# Films with (100) faces: ionisation energy and minimum direct gap

For each of 12 films with (100) faces, ionisation energy and minimum direct gap are given. These were obtained with r2SCAN, run in GPAW 26.7.0.

| crystal | crystal structure | film | ionisation energy (eV) | minimum direct gap (eV) |
|---|---|---|---|---|
| YClO(100) | P4/nmm | 3.9 Å | 7.5 | 5.8 |
| HfO2(100) | P4_2/nmc | 3.6 Å | 6.4 | 4.4 |
| BSbO4(100) | I-4 | 12.0 Å | 6.7 | 3.2 |
| SnO2(100) | rutile | 4.8 Å | 8.4 | 2.5 |
| Ag3PS4(100) | Pmn2_1 | 7.5 Å | 5.9 | 2.5 |
| Cd2TeSe(100) | Pmn2_1 | 4.5 Å | 5.8 | 2.3 |
| Mg2SeS(100) | Pmmn | 7.5 Å | 5.4 | 2.2 |
| AlIn2SbAs2(100) | Imm2 | 4.4 Å | 5.3 | 1.7 |
| Al2GaSb2As(100) | Imm2 | 10.7 Å | 5.2 | 1.3 |
| AlIn2Sb3(100) | I-4m2 | 9.2 Å | 4.9 | 1.1 |
| CdSb2(100) | Pna2_1 | 22.7 Å | 4.6 | 1.0 |
| Li2InSbSe4(100) | I-4m2 | 11.1 Å | 4.8 | 0.6 |

Where the minimum direct gap is larger, the ionisation energy is usually higher as well. Against this trend, the ionisation energy of HfO2(100) (6.4 eV) is lower than that of SnO2(100) (8.4 eV), even though the minimum direct gap of HfO2(100) (4.4 eV) is larger than that of SnO2(100) (2.5 eV). SnO2(100) has the highest ionisation energy in the table, at 8.4 eV. CdSb2(100) has the lowest, at 4.6 eV.